The values in the table below are the defect formation energy, outward shift of the neighbours and maximum shift of a host atom of 9 point defects in crystals that contain gold, calculated with PET-OMAD-S using UPET.

| crystal | crystal structure | defect | defect formation energy (eV) | mean outward shift of neighbours (Å) | max. shift of a host atom (Å) |
|---|---|---|---|---|---|
| Hf4Al6AgAu | C2/m | Al vacancy (next to 4 Al and 2 Au), cell of 35 atoms | 2.086 | -0.11 | 0.13 |
| Li4GaAu2As | R3m | Au-on-Li antisite (next to 3 As, 4 Au, 3 Ga and 4 Li), cell of 32 atoms | 0.760 | 0.02 | 0.26 |
| TiAu | P4/nmm | Ti-on-Au antisite, cell of 32 atoms | 2.060 | -0.01 | 0.08 |
| CuAgAu3Sn3 | Pm | Au vacancy (site 2 of 3), cell of 31 atoms | 0.563 | -0.16 | 0.24 |
| Ti3Au | Pm-3n | Au vacancy, cell of 31 atoms | 4.145 | 0.00 | 0.01 |
| ZnAu | NiAs type | Zn vacancy, cell of 31 atoms | 0.823 | -0.06 | 0.08 |
| AlGaAu | R-3m | Ga vacancy, cell of 23 atoms | 1.128 | 0.02 | 0.09 |
| Au3Pt | Cu3Au type | Au vacancy, cell of 31 atoms | 0.986 | -0.05 | 0.08 |
| Al2Au | I4/mcm | Al vacancy, cell of 23 atoms | 0.505 | 0.15 | 0.70 |

The defect formation energy tends to move opposite to the maximum shift of a host atom, in the sense that crystals whose maximum shift of a host atom is larger mostly have a lower defect formation energy. An example that does not follow the pattern is the Al vacancy in Hf4Al6AgAu, whose maximum shift of a host atom of 0.13 Å exceeds the 0.08 Å of the Zn vacancy in ZnAu, while the defect formation energy of the Al vacancy in Hf4Al6AgAu (2.086 eV) is higher than that of the Zn vacancy in ZnAu (0.823 eV).

All defects here are neutral, with energies given for atoms exchanged with the pure elements.